**Table of maximum atomic spin moment, change in volume per atom and distance to the site's neighbours for selenium-doped crystals**

The table below lists the maximum atomic spin moment, change in volume per atom and distance to the site's neighbours of 15 selenium-doped crystals, calculated with r2SCAN in VASP.

```
crystal   crystal structure                      defect  max. spin moment of an atom (μB)  change in volume (%)  mean distance to neighbours (Å)
KBr               CsCl type  Se-doped, cell of 32 atoms                             0.458                 0.236                             3.45
RbKIBr               P4/mmm  Se-doped, cell of 32 atoms                             0.510                -1.024                             3.43
BaClF                P4/nmm  Se-doped, cell of 24 atoms                             0.509                 1.487                             3.33
K2BrCl                 R-3m  Se-doped, cell of 28 atoms                             0.512                 1.473                             3.31
KCl               rock salt  Se-doped, cell of 32 atoms                             0.504                 1.466                             3.25
TlCl                   Cmcm  Se-doped, cell of 24 atoms                             0.359                -0.164                             3.12
LaBr3                P6_3/m  Se-doped, cell of 24 atoms                             0.487                 0.411                             3.10
CaCl2                  Pnnm  Se-doped, cell of 24 atoms                             0.527                 0.834                             2.90
NaCl              rock salt  Se-doped, cell of 32 atoms                             0.486                 1.836                             2.90
CaF2               fluorite  Se-doped, cell of 24 atoms                             0.483                 9.254                             2.64
Cs2TiPCl              P-6m2  Se-doped, cell of 35 atoms                             1.511                 1.321                             2.63
LiTaO3                  R3c  Se-doped, cell of 40 atoms                             0.458                 3.176                             2.52
Si5SnN8                  Pm  Se-doped, cell of 28 atoms                             0.289                 0.130                             2.30
Al2O3                  R-3c  Se-doped, cell of 40 atoms                             0.470                 2.819                             2.20
KIF4                 I4/mcm  Se-doped, cell of 24 atoms                             0.514                -2.053                             1.92
```

In this table, the change in volume per atom and the distance to the site's neighbours show no clear relationship.